Crystals of space group Cm that contain oxygen, calculated formation energy, volume per atom and minimum direct gap

For 7 crystals of space group Cm that contain oxygen, formation energy, volume per atom and minimum direct gap were calculated with PBE+D3(BJ), using the unnamed plane-wave code. Mean atomic mass is fixed by the formula, so it is not a result of these calculations.

```
crystal	formation energy (eV/atom)	volume per atom (Å³)	mean atomic mass (u)	minimum direct gap (eV)
MgSn3O4	-1.458	16.0	55.55	1.37
MgSn5O6	-1.491	17.3	59.49	1.30
W4S3O5	-1.494	14.5	75.96	1.30
WMoO4	-1.900	11.5	57.30	1.39
NaTi2HO5	-2.437	11.4	22.19	0.31
NaZr2HO5	-2.657	12.9	31.83	3.30
NaHf2HO5	-2.674	12.7	51.22	3.00
```

Crystals with a higher formation energy mostly have a larger volume per atom as well. An exception: WMoO4 has a higher formation energy than NaZr2HO5 (-1.900 eV/atom against -2.657 eV/atom), while its volume per atom is smaller (11.5 Å³ against 12.9 Å³).